### Calculated mean nearest-neighbour distance and density, crystals that contain germanium

This entry records the mean nearest-neighbour distance and density of 6 crystals that contain germanium. The values came from vdW-DF-cx calculations run in Quantum ESPRESSO. The column for mean atomic mass came from the chemical formula alone, not from any calculation.

```
crystal,structure,mean atomic mass (u),mean nearest-neighbour distance (Å),density (g/cm³)
Ta2SiGe,Pmmm,115.65,2.61,12.0
Hf2SiGe,Pmmm,114.42,2.71,10.6
Nb2GeC,P6_3/mmc,67.61,2.32,8.0
SiGe,zinc blende,50.36,2.40,3.9
GeO,rock salt,44.31,2.36,5.6
ZnGeN2,R3m,41.51,1.88,6.0
```

In most cases, a crystal with a higher mean atomic mass also showed a larger mean nearest-neighbour distance. Ta2SiGe and Hf2SiGe were one exception. Although Ta2SiGe had the higher mean atomic mass (115.65 u, against 114.42 u for Hf2SiGe), its mean nearest-neighbour distance of 2.61 Å was smaller than the 2.71 Å of Hf2SiGe. At the top of the range for mean nearest-neighbour distance stood Hf2SiGe with 2.71 Å, and at the bottom stood ZnGeN2 with 1.88 Å.